# Calculated maximum zone-centre phonon frequency without LO shift and minimum optical phonon frequency of crystals that contain lithium

The table lists the maximum zone-centre phonon frequency without LO shift and minimum optical phonon frequency of 14 crystals that contain lithium. All values were calculated with MACE-MPA-0+D3(BJ) in MACE 0.3.16.

```json
[
  {"crystal": "LiAgS (Cmcm)", "max. phonon at Γ, no LO shift (cm⁻¹)": 391, "min. optical phonon at Γ (cm⁻¹)": 36.26},
  {"crystal": "LiPSe2 (Cm)", "max. phonon at Γ, no LO shift (cm⁻¹)": 352, "min. optical phonon at Γ (cm⁻¹)": 53.28},
  {"crystal": "KLiSe2 (P6_3/mmc)", "max. phonon at Γ, no LO shift (cm⁻¹)": 226, "min. optical phonon at Γ (cm⁻¹)": -26.61},
  {"crystal": "BaLiF3 (cubic perovskite)", "max. phonon at Γ, no LO shift (cm⁻¹)": 380, "min. optical phonon at Γ (cm⁻¹)": 131.66},
  {"crystal": "LiAsSe2 (Cm)", "max. phonon at Γ, no LO shift (cm⁻¹)": 269, "min. optical phonon at Γ (cm⁻¹)": 51.43},
  {"crystal": "LiCu7O4 (P2/m)", "max. phonon at Γ, no LO shift (cm⁻¹)": 829, "min. optical phonon at Γ (cm⁻¹)": 51.55},
  {"crystal": "RbLiTaNbO6 (R3m)", "max. phonon at Γ, no LO shift (cm⁻¹)": 896, "min. optical phonon at Γ (cm⁻¹)": -45.47},
  {"crystal": "Li2GeS3 (Cmc2_1)", "max. phonon at Γ, no LO shift (cm⁻¹)": 418, "min. optical phonon at Γ (cm⁻¹)": 68.03},
  {"crystal": "LiSbSe2 (Cm)", "max. phonon at Γ, no LO shift (cm⁻¹)": 201, "min. optical phonon at Γ (cm⁻¹)": 57.94},
  {"crystal": "LiTaN2 (R-3m)", "max. phonon at Γ, no LO shift (cm⁻¹)": 725, "min. optical phonon at Γ (cm⁻¹)": -190.27},
  {"crystal": "Li2NiH4 (I4/mmm)", "max. phonon at Γ, no LO shift (cm⁻¹)": 1908, "min. optical phonon at Γ (cm⁻¹)": 295.49},
  {"crystal": "LiH3CO3 (Pna2_1)", "max. phonon at Γ, no LO shift (cm⁻¹)": 3414, "min. optical phonon at Γ (cm⁻¹)": 43.95},
  {"crystal": "Li2TaNbO6 (P4/mmm)", "max. phonon at Γ, no LO shift (cm⁻¹)": 914, "min. optical phonon at Γ (cm⁻¹)": -248.80},
  {"crystal": "Li2TaVO6 (R-3)", "max. phonon at Γ, no LO shift (cm⁻¹)": 858, "min. optical phonon at Γ (cm⁻¹)": -120.07}
]
```

In this set, the maximum zone-centre phonon frequency without LO shift does not follow the minimum optical phonon frequency in any clear way. The minimum optical phonon frequency ranges from -248.80 cm⁻¹ for Li2TaNbO6 to 295.49 cm⁻¹ for Li2NiH4. Crystals that contain tantalum number 4. On average their minimum optical phonon frequency is -151.15 cm⁻¹, against 76.30 cm⁻¹ for the others. The series LiPSe2 53.28 cm⁻¹, LiAsSe2 51.43 cm⁻¹, LiSbSe2 57.94 cm⁻¹ changes one element down a group. Its minimum optical phonon frequency follows no single direction. In the table, a negative frequency stands for an imaginary one. An imaginary frequency means the structure is not stable in this form.